This table collects r2SCAN+rVV10 results for the minimum direct gaps of 10 crystals of space group R-3m. I performed the calculations with VASP 6.6.1. For the crystal structures, I relied on a prior relaxation performed with r2SCAN+D3(BJ). I list the mean atomic mass for reference. It follows from the chemical formula rather than from the calculations.

| crystal | minimum direct gap (eV) | mean atomic mass (u) |
|---|---|---|
| InTe | 0.655 | 121.21 |
| Ga2S3 | 0.937 | 47.13 |
| BTe | 2.682 | 69.20 |
| Bi2Te2S | 0.550 | 141.04 |
| Bi2Se3 | 0.593 | 130.97 |
| SnS2 | 1.984 | 60.94 |
| Tl2O | 0.888 | 141.59 |
| Bi2Te3 | 0.662 | 160.15 |
| Bi2S3 | 0.980 | 102.83 |
| ZrSe2 | 1.348 | 83.06 |

Across the table, the mean atomic mass and the minimum direct gap broadly move in opposite directions. An exception: BTe has a higher mean atomic mass than Ga2S3 (69.20 u against 47.13 u), yet its minimum direct gap of 2.682 eV is larger than the 0.937 eV of Ga2S3. I find a mean minimum direct gap of 0.696 eV for the 4 crystals that contain bismuth, and of 1.416 eV for all others.